For 10 crystals of space group Pm that contain nitrogen, r2SCAN calculations in the unnamed plane-wave code yield the volume per atom, electronic permittivity, static permittivity and band gap shown in the table.

```
crystal     volume per atom (Å³)  electronic relative permittivity  static relative permittivity  band gap (eV)
ScAl2GaN4                   11.6                               5.1                          10.0           3.72
Y2ScGaN4                    15.3                               6.3                          15.0           2.01
Si5SnN8                     11.3                               4.3                           8.9           3.54
Si3CN4                      10.6                               5.2                           8.5           1.28
Al5Ga3N8                    10.8                               4.6                           8.8           3.78
Si2Ge3SnN8                  12.3                               4.7                           9.9           2.70
Si3Ge3N8                    11.3                               4.4                           8.4           3.87
Al2GaB5N8                    7.7                               4.7                           9.4           4.71
Si5GeN8                     10.7                               4.1                           7.9           4.68
YScAlGaN4                   13.3                               5.8                          12.4           2.23
```

Crystals with a higher electronic permittivity mostly have a smaller band gap. One exception is Al2GaB5N8 compared with Si5SnN8. Its electronic permittivity is higher (4.7 against 4.3), while its band gap is larger (4.71 eV against 3.54 eV). The band gap ranges from 1.28 eV for Si3CN4 up to 4.71 eV for Al2GaB5N8.